Calculated quantities: maximum atomic spin moment, change in volume per atom, substitution energy and gap between filled and empty levels. Set: 6 point defects in crystals that contain fluorine. Method: r2SCAN. Program: unnamed code.

```
crystal    crystal structure                      defect  max. spin moment of an atom (μB)  change in volume (%)  substitution energy (eV)  gap between filled and empty levels (eV)
KZnF3       cubic perovskite  Ag-doped, cell of 40 atoms                              0.50                 2.961                     4.539                                      0.00
MnNiF6                   R-3  Mg-doped, cell of 32 atoms                              2.65                 0.989                     1.139                                      0.02
CaF2                fluorite  Cu-doped, cell of 24 atoms                              0.80                -1.614                     8.204                                      1.53
Ca3PbF8               P4/mmm  Au-doped, cell of 48 atoms                              0.63                -1.393                     5.782                                      0.00
MgF2                  rutile   O-doped, cell of 24 atoms                              0.80                 0.903                     3.958                                      2.60
MgInAg2F7               Imma  Hg-doped, cell of 44 atoms                              0.35                -0.242                     5.141                                      0.00
```

In general, where the change in volume per atom is larger, the substitution energy is lower. Compare Ag-doped KZnF3 (change in volume per atom 2.961 %, substitution energy 4.539 eV) with Mg-doped MnNiF6 (change in volume per atom 0.989 %, substitution energy 1.139 eV). Here the crystal with the larger change in volume per atom has the higher substitution energy. Of all entries, Ag-doped KZnF3 has the largest change in volume per atom, 2.961 %, and Cu-doped CaF2 the smallest, -1.614 %.

The defects carry no charge, and the pure elements serve as the reservoirs for exchanged atoms.